Calculated density and lattice parameter a for crystals with the rock-salt structure

I ran PET-OMAD-S calculations in UPET for 18 crystals with the rock-salt structure. The table gives their density and lattice parameter a.

```
crystal,density (g/cm³),a (Å)
BiTe,8.6,6.388
KS,1.9,6.309
SnBi,8.9,6.258
LuTe,9.3,6.010
TlSe,9.0,5.942
CdSb,7.5,5.921
YZn,5.2,5.827
ScTe,5.9,5.794
TlF,8.8,5.520
HfGe,10.8,5.364
BeTe,6.1,5.301
TaGe,12.0,5.195
ZnS,5.1,5.018
AuF,11.9,4.938
VSi,4.7,4.830
ScN,4.4,4.466
MoN,9.2,4.294
NiO,7.2,4.100
```

For lattice parameter a, BiTe is at the top with 6.388 Å. NiO is at the bottom with 4.100 Å. I see no clear relation between density and lattice parameter a in this table. The density hardly differs between LuTe and MoN (9.3 g/cm³ and 9.2 g/cm³). The lattice parameter a does: 6.010 Å for LuTe, 4.294 Å for MoN.